Calculated defect formation energy and gap between filled and empty levels of point defects in crystals that contain platinum

Calculations with r2SCAN+D3(BJ) in VASP give the defect formation energy and gap between filled and empty levels listed below for 7 point defects in crystals that contain platinum.

\begin{tabular}{lrrrr}
\hline
crystal & crystal structure & defect & defect formation energy (eV) & gap between filled and empty levels (eV) \\
\hline
Hf2PtS6 & P-3m1 & Hf-on-Pt antisite, cell of 36 atoms & -3.24 & 1.1 \\
PtSn3Se8 & P2/m & Pt interstitial, cell of 25 atoms & 1.08 & 0.2 \\
Pt2SnSe3S3 & P3m1 & Sn interstitial, cell of 37 atoms & 1.29 & 0.0 \\
HfPtSe2S2 & Pm & S-on-Pt antisite, cell of 24 atoms & 2.28 & 0.8 \\
PtS2 & CdI2 type & Pt vacancy, cell of 26 atoms & 2.34 & 0.0 \\
PtSnS4 & P-3m1 & S vacancy (next to 3 Pt), cell of 23 atoms & 2.43 & 0.6 \\
HfPtS4 & C2/m & Hf vacancy, cell of 35 atoms & 7.82 & 0.6 \\
\hline
\end{tabular}

In this set of crystals, the gap between filled and empty levels does not follow the defect formation energy in any recognizable way. The mean gap between filled and empty levels is 0.8 eV for the 3 crystals that contain hafnium and 0.2 eV for the others.